Crystals that contain nickel and their calculated net spin moment per atom and maximum zone-centre phonon frequency without LO shift

For 9 crystals that contain nickel, the net spin moment per atom and maximum zone-centre phonon frequency without LO shift were calculated with r2SCAN, using the unnamed plane-wave code. The results are given in the table below. The mean atomic mass is given by the formula of each crystal and does not come from the calculations.

```
crystal             net moment per atom (μB)  mean atomic mass (u)  max. phonon at Γ, no LO shift (cm⁻¹)
MnAlNiRh (Pmmm)                        1.204                 60.88                                350.34
Fe2NiPt5 (I4/mmm)                      1.238                143.22                                227.68
Mn4Co3Ni (P4/mmm)                      2.137                 56.91                                315.34
NiPt (P4/mmm)                          0.637                126.89                                235.74
MnCo5Ni2 (I4/mmm)                      1.761                 58.37                                326.10
Ni3SO6 (R3)                            0.600                 30.41                                706.79
Ba2NiMoO6 (Fm-3m)                      0.200                 52.53                                763.62
Ni3Pt (Cu3Au type)                     0.712                 92.79                                258.44
CoNi (CsCl type)                       1.336                 58.81                                253.05
```

Of all crystals listed, Ba2NiMoO6 has the highest maximum zone-centre phonon frequency without LO shift (763.62 cm⁻¹), while Fe2NiPt5 has the lowest (227.68 cm⁻¹). The maximum zone-centre phonon frequency without LO shift broadly runs against the mean atomic mass: where the mean atomic mass is higher, the maximum zone-centre phonon frequency without LO shift is mostly lower.

The tendency does not hold for every pair. For MnAlNiRh, the mean atomic mass is higher than for Mn4Co3Ni (60.88 u and 56.91 u), but the maximum zone-centre phonon frequency without LO shift is higher (350.34 cm⁻¹ and 315.34 cm⁻¹). For the 3 crystals that contain platinum, the maximum zone-centre phonon frequency without LO shift averages 240.62 cm⁻¹. The other crystals average 452.54 cm⁻¹.